# Crystals of three elements and their bulk modulus, minimum optical phonon frequency and Young's modulus

The table lists the bulk modulus, minimum optical phonon frequency and Young's modulus of 18 crystals of three elements. All values were calculated with MACE-MPA-0 in MACE 0.3.16.

```
crystal,structure,bulk modulus (GPa),min. optical phonon at Γ (cm⁻¹),Young's modulus (GPa)
CaFe2Se4,spinel,54,60.61,38.04
Co3Ni2Si10,R-3m,184,63.49,172.52
CoIrGe2,P2_1,123,72.25,141.12
Hf2GeN4,Pm,92,64.85,98.49
PdRuSi2,Pmn2_1,173,98.68,215.32
TiNb3O8,P2/m,217,52.96,199.08
V6PdPt,P4/mmm,201,104.36,162.25
RuMoSi,half-Heusler,225,250.87,204.72
Cu2AgSn,P2_1/m,89,62.03,64.31
GaIn10Sn,C2,34,21.12,6.73
TaMnB4,R3m,271,172.00,456.51
Zr2HfN3,Pmmn,260,85.12,329.41
Al2Co3Au3,Fmmm,150,-50.03,151.90
TaAlCo4,F-43m,218,32.81,205.52
SiGe5Sb8,Pm,20,29.44,23.50
Y2Sc3N5,C2/m,190,149.92,346.10
SrGaIn,Pnma,35,47.68,52.17
MgAs2O6,P-42_1m,141,113.84,205.47
```

There is a positive tendency. Where the Young's modulus is higher, the bulk modulus is mostly higher too. Compare PdRuSi2 and TiNb3O8. The Young's modulus of PdRuSi2 is higher: 215.32 GPa against 199.08 GPa. But its bulk modulus is lower: 173 GPa against 217 GPa. Likewise, the Young's modulus of Y2Sc3N5, 346.10 GPa, is higher than that of RuMoSi, 204.72 GPa. The bulk modulus of Y2Sc3N5 is lower, however: 190 GPa compared with 225 GPa. The table marks imaginary frequencies with a negative sign. One such frequency is enough: the structure is not stable in this form.